Table of formation energy, mean nearest-neighbour distance and density for crystals that contain ruthenium

We have now calculated the formation energy, mean nearest-neighbour distance and density for 8 crystals that contain ruthenium, using r2SCAN in VASP 6.6.1, and the results are collected in the table. The mean atomic mass is not a calculated result. It follows directly from the formula.

```
crystal	formation energy (eV/atom)	mean atomic mass (u)	mean nearest-neighbour distance (Å)	density (g/cm³)
AlCuRu (half-Heusler)	0.1971	64	2.4375	7.1
Al2RhRu (Pm)	-1.0031	64	2.5635	8.1
LiRu6P4 (P-6m2)	-0.5688	67	2.3982	8.3
NiRuGe4 (R-3m)	-0.0756	75	2.4724	7.8
Ti2TaNbRu4 (P4/mmm)	-0.5765	97	2.6960	10.6
TiIrRu2 (P4/mmm)	-0.1505	111	2.7070	12.8
Lu3Ru2 (P6_3/m)	-0.3313	145	2.7642	10.9
RuBi2 (Pnnm)	0.0877	173	2.7323	11.9
```

None of the other crystals reaches the density of TiIrRu2, which is 12.8 g/cm³, and none goes below that of AlCuRu, which is 7.1 g/cm³. Where the mean atomic mass is higher, the density is usually higher too. Compare NiRuGe4 with Al2RhRu. The mean atomic mass is higher for NiRuGe4 (75 u against 64 u), but the density of NiRuGe4 is lower (7.8 g/cm³ against 8.1 g/cm³). The lower density of NiRuGe4 comes entirely from how much space its atoms need. Its volume per atom is 16.04 Å³, against 13.19 Å³ for Al2RhRu, which outweighs the heavier atoms of NiRuGe4.